### Computed density and mean nearest-neighbour distance across crystals that contain germanium

I run rigid-ion Morse calculations in LAMMPS for 17 crystals that contain germanium, and the table shows the resulting density and mean nearest-neighbour distance. No calculation goes into the mean atomic mass. The formula fixes it.

| crystal | structure | density (g/cm³) | mean atomic mass (u) | mean nearest-neighbour distance (Å) |
|---|---|---|---|---|
| GeSnO4 | Pnc2 | 6.649 | 43 | 1.869 |
| GeSnO4 | Pmn2_1 | 6.641 | 43 | 1.925 |
| ZrGe3O8 | C2/m | 5.934 | 36 | 1.896 |
| Zr3GeO8 | I-42m | 5.925 | 40 | 1.950 |
| ZrGeO4 | Pmmn | 5.769 | 38 | 1.951 |
| ZnGeO3 | Cm | 5.734 | 37 | 1.825 |
| SiGe3O8 | Immm | 5.657 | 31 | 1.857 |
| SiGeO4 | C2/m | 5.133 | 27 | 1.839 |
| TiSi2GeO8 | Immm | 4.624 | 25 | 1.838 |
| Ba2SiGeO6 | P2_1 | 4.586 | 47 | 1.834 |
| Si3GeO8 | C2/m | 4.578 | 24 | 1.827 |
| Ba4Si3GeO12 | P1 | 4.449 | 45 | 1.814 |
| Ge2SnO6 | C222 | 3.458 | 40 | 1.736 |
| SiGeSn2O8 | P-4m2 | 2.735 | 39 | 1.706 |
| ZrSiGe2O8 | P3m1 | 2.412 | 33 | 1.696 |
| TiGeO4 | P-6m2 | 2.320 | 31 | 1.734 |
| SiGeO4 | Ima2 | 2.153 | 27 | 1.642 |

SiGeO4 (Ima2) has the lowest density, 2.153 g/cm³, and GeSnO4 (Pnc2) the highest, 6.649 g/cm³. Crystals with a larger mean nearest-neighbour distance mostly have a higher density as well, though not without exception.

Compare ZrGeO4 with GeSnO4 (Pnc2). The mean nearest-neighbour distance is 1.951 Å for ZrGeO4 and 1.869 Å for GeSnO4 (Pnc2). The density is 5.769 g/cm³ and 6.649 g/cm³. So ZrGeO4 has the larger mean nearest-neighbour distance and yet the lower density. TiSi2GeO8 and ZnGeO3 break the trend too: TiSi2GeO8 has the larger mean nearest-neighbour distance (1.838 Å against 1.825 Å), yet its density of 4.624 g/cm³ is lower than the 5.734 g/cm³ of ZnGeO3.